## Calculated band gaps of crystals that contain strontium

For 12 crystals that contain strontium, the table gives the band gaps as calculated with GLLB-SC in GPAW. A relaxation with PBEsol provides the crystal structures for these calculations. We take the mean atomic mass from the formula, not from the calculations.

```
crystal    structure  mean atomic mass (u)  band gap (eV)
SrF2        fluorite                  41.9           12.9
SrHfO3          Imma                  62.8            7.2
SrGaGeH         P3m1                  57.7            1.1
Sr3GeSe         P3m1                  82.9            1.6
Sr3CaTe4       Pm-3m                 101.7            3.2
SrTi2PbO6       Pmm2                  48.7            3.7
SrC2S2N2        C2/c                  29.1            6.1
SrCdBiF       P4/nmm                 107.0            1.0
SrCd2As2       P-3m1                  92.5            0.9
BaSrTi2O6         Cm                  41.7            4.2
Sr2BBrN2        R-3m                  49.0            5.1
SrTiO3           R3m                  36.7            4.1
```

In most cases, a higher mean atomic mass goes together with a smaller band gap. One departure is seen for SrHfO3, whose mean atomic mass of 62.8 u is higher than the 36.7 u of SrTiO3, while its band gap of 7.2 eV is larger than the 4.1 eV of SrTiO3. Compare SrF2 and BaSrTi2O6: almost equal in mean atomic mass (41.9 u, 41.7 u), they part clearly in band gap (12.9 eV, 4.2 eV). At the top of the range for band gap stands SrF2 with 12.9 eV. At the bottom stands SrCd2As2 with 0.9 eV.